We calculated the band gap and mean nearest-neighbour distance of 8 crystals that contain bromine with LDA in SIESTA. The results are collected in the table below. LDA usually gives band gaps that are smaller than measured ones.

| crystal | structure | band gap (eV) | mean nearest-neighbour distance (Å) |
|---|---|---|---|
| SrBr2 | fluorite | 4.25 | 3.1212 |
| BaSrBrN | P2/m | 1.16 | 2.8119 |
| SrHBr | P4/nmm | 3.49 | 2.6863 |
| LiBr | rock salt | 5.24 | 2.6593 |
| Sr2H2BrCl | P4mm | 3.68 | 2.6491 |
| MgHgAsBr | R3m | 0.00 | 2.5715 |
| RbMgHBr2 | Pmmm | 3.87 | 2.5343 |
| Li3BrCl2 | Immm | 5.63 | 2.5052 |

The mean nearest-neighbour distance does not follow the band gap in any clear way for these crystals. SrBr2 has the largest mean nearest-neighbour distance, 3.1212 Å. Li3BrCl2 has the smallest, 2.5052 Å.